# Crystals that contain oxygen: calculated transverse speed of sound and linear thermal expansion coefficient at 300 K

Calculations with PBEsol in Quantum ESPRESSO provided the transverse speed of sound and linear thermal expansion coefficient at 300 K of 11 crystals that contain oxygen, which are listed in the table below. The mean atomic mass in the table is not a calculated result but follows directly from the chemical formula.

```
crystal                    transverse speed of sound (km/s)  mean atomic mass (u)  linear thermal expansion at 300 K (×10⁻⁶/K)
ZrSiO4 (I4_1/amd)                                      4.68                 30.55                                         2.74
Y2AsPO8 (I-4m2)                                        3.57                 34.31                                         4.32
Zn2SeO (P-4m2)                                         2.26                 56.43                                         6.21
CdTiO3 (R-3)                                           2.97                 41.65                                         8.08
BaSnO3 (cubic perovskite)                              3.68                 60.81                                         9.91
Ba2MgWO6 (Fm-3m)                                       3.34                 57.88                                        10.41
SrCa3O4 (Pm-3m)                                        4.32                 33.98                                        13.17
MoPbO4 (I4_1/a)                                        1.96                 61.19                                        15.82
Sr3PbO (Pm-3m)                                         2.50                 97.21                                        16.26
BaO2 (I4/mmm)                                          2.61                 56.44                                        26.95
Rb2O (antifluorite)                                    1.55                 62.31                                        38.89
```

The table shows a tendency for the mean atomic mass to be lower in crystals whose transverse speed of sound is higher. The trend does not hold for BaSnO3 and Zn2SeO. Although the transverse speed of sound of BaSnO3 is higher, at 3.68 km/s compared with 2.26 km/s, its mean atomic mass is higher: 60.81 u against 56.43 u. Among these crystals, ZrSiO4 has the highest transverse speed of sound, at 4.68 km/s, and Rb2O the lowest, at 1.55 km/s.